Values of substitution energy, distance to the site's neighbours, change in volume per atom and density of states near the Fermi level for 17 phosphorus-doped crystals that contain nitrogen. They were calculated in the unnamed plane-wave code with r2SCAN.

```
crystal	crystal structure	defect	substitution energy (eV)	mean distance to neighbours (Å)	change in volume (%)	DOS within 0.4 eV of the Fermi level (states/eV per atom)
Ti4C3N	R-3m	P-doped, cell of 32 atoms	3.5	2.3155	3.66	0.194
Ta2W2CN3	P3m1	P-doped, cell of 32 atoms	1.5	2.3194	2.76	0.209
Nb4N5	I4/m	P-doped, cell of 36 atoms	3.1	2.4186	2.34	0.241
ZrHf2Ta3N6	P3m1	P-doped, cell of 48 atoms	3.7	2.3725	2.17	0.284
HfTaNb4N6	Amm2	P-doped, cell of 24 atoms	3.6	2.3719	4.35	0.289
NbMo3C2N2	P3m1	P-doped, cell of 32 atoms	0.3	2.3372	2.80	0.294
Sr3MnN3	P6_3/m	P-doped, cell of 28 atoms	0.7	2.1570	5.72	0.311
ZrN	rock salt	P-doped, cell of 32 atoms	3.2	2.4483	3.33	0.317
Hf2Ti4C3N3	Cm	P-doped, cell of 24 atoms	1.5	2.3319	4.12	0.326
Ta5NbN3	Cm	P-doped, cell of 27 atoms	3.7	2.3194	3.72	0.389
HfTi4N5	R-3m	P-doped, cell of 40 atoms	3.8	2.3177	3.03	0.393
Ti6CN5	C2/m	P-doped, cell of 24 atoms	4.1	2.3009	4.99	0.402
Ti2AlN	P6_3/mmc	P-doped, cell of 32 atoms	3.6	2.2521	3.61	0.434
Zr3InN2	P6_3/mmc	P-doped, cell of 36 atoms	2.1	2.4770	2.54	0.441
HfTi7N4	Amm2	P-doped, cell of 24 atoms	2.5	2.2995	4.88	0.475
W2MoN3	R32	P-doped, cell of 24 atoms	0.9	2.3477	3.99	0.482
WN	wurtzite	P-doped, cell of 36 atoms	-0.2	2.5090	2.30	0.489
```

- Change in volume per atom ranges from 2.17 % for P-doped ZrHf2Ta3N6 to 5.72 % for P-doped Sr3MnN3.
- There is a tendency here. Crystals with a larger change in volume per atom usually have a smaller distance to the site's neighbours.
- An example that breaks the trend is P-doped HfTaNb4N6, whose change in volume per atom of 4.35 % is larger than the 3.03 % of P-doped HfTi4N5, but whose distance to the site's neighbours of 2.3719 Å is larger than the 2.3177 Å of P-doped HfTi4N5.
- The mean change in volume per atom is 2.68 % over the 3 crystals that contain zirconium. Over the others it is 3.73 %.